The table below covers 10 crystals of four elements. Its columns give the volume per atom, shear modulus and bulk modulus. None of these values was measured. They come from PET-OMat-S calculations in UPET. The mean atomic mass is not a calculated result. It follows from the formula.

```
crystal      structure  volume per atom (Å³)  shear modulus (GPa)  mean atomic mass (u)  bulk modulus (GPa)
ZnIn2Te2Se2       Fmm2                32.013                 15.3                   101               27.03
Al5AsP3N            Cm                18.785                 47.7                    32               86.16
NbW2Si5Sn           Cm                15.087                126.5                    80              179.49
NiIr2RuSi8        P2/m                15.003                 43.1                    64              164.41
NiPd2PtGe2       P-6m2                14.753                 32.7                   102              160.62
Nb4BP2N          P-6m2                13.989                101.5                    57              200.64
Sr2GaBiO6        Fm-3m                13.739                 69.6                    55              126.18
FeCoNiPd          P31m                12.201                 73.7                    70               81.89
ZrNbMo2N4         P2/m                10.884                175.1                    54              290.89
GaInBN3           Imm2                10.736                 71.4                    40              189.93
```

In most cases a higher bulk modulus goes with a higher shear modulus. The tendency does not always hold. For NiIr2RuSi8 the bulk modulus is 164.41 GPa, for FeCoNiPd it is 81.89 GPa. The shear modulus of NiIr2RuSi8 is 43.1 GPa, which is lower than the 73.7 GPa of FeCoNiPd. Compare NiPd2PtGe2 with Al5AsP3N as well. For NiPd2PtGe2, the bulk modulus is higher: 160.62 GPa against 86.16 GPa. The shear modulus of NiPd2PtGe2 is lower all the same, with 32.7 GPa against 47.7 GPa. The bulk modulus spans a range from 27.03 GPa for ZnIn2Te2Se2 to 290.89 GPa for ZrNbMo2N4. The 3 crystals that contain niobium have a mean bulk modulus of 223.67 GPa. For the others the mean is 119.46 GPa.